The table collects PBEsol results from the unnamed code for the maximum zone-centre phonon frequency without LO shift, Fermi velocity, density of states near the Fermi level and formation energy of 12 crystals of space group R-3m.

| crystal | max. phonon at Γ, no LO shift (cm⁻¹) | mean Fermi velocity (×10⁵ m/s) | DOS within 0.2 eV of the Fermi level (states/eV per atom) | formation energy (eV/atom) |
|---|---|---|---|---|
| PtRh | 232 | 4.4 | 1.7 | 0.00 |
| InAuTe2 | 120 | 7.9 | 0.6 | -0.15 |
| Al2SbP | 311 | 8.8 | 0.4 | -0.17 |
| CuPdO2 | 597 | 3.0 | 0.8 | -0.47 |
| Nb2SiC | 666 | 4.9 | 0.7 | -0.49 |
| Sr2N | 359 | 4.6 | 0.3 | -0.63 |
| Zr2SiC | 563 | 5.8 | 0.3 | -0.79 |
| Ti2SiC | 652 | 4.1 | 0.5 | -0.80 |
| Ca2N | 408 | 4.6 | 0.3 | -0.84 |
| CoNiO2 | 724 | 2.1 | 0.5 | -0.91 |
| CoPtO2 | 709 | 6.3 | 0.2 | -0.91 |
| ScHfN2 | 593 | 8.7 | 0.2 | -2.06 |

The highest formation energy belongs to PtRh, with 0.00 eV/atom. At the other end, the formation energy of ScHfN2 is lowest, with -2.06 eV/atom. The density of states near the Fermi level mostly increases along with the formation energy: a higher formation energy usually comes with a higher density of states near the Fermi level. Compared with CoNiO2, Sr2N has a higher formation energy (-0.63 eV/atom against -0.91 eV/atom) but a lower density of states near the Fermi level (0.3 states/eV per atom against 0.5 states/eV per atom), contrary to the trend. InAuTe2 and CuPdO2 form a further counterexample. Although InAuTe2 has the higher formation energy (-0.15 eV/atom versus -0.47 eV/atom), it has a lower density of states near the Fermi level, with 0.6 states/eV per atom against 0.8 states/eV per atom for CuPdO2.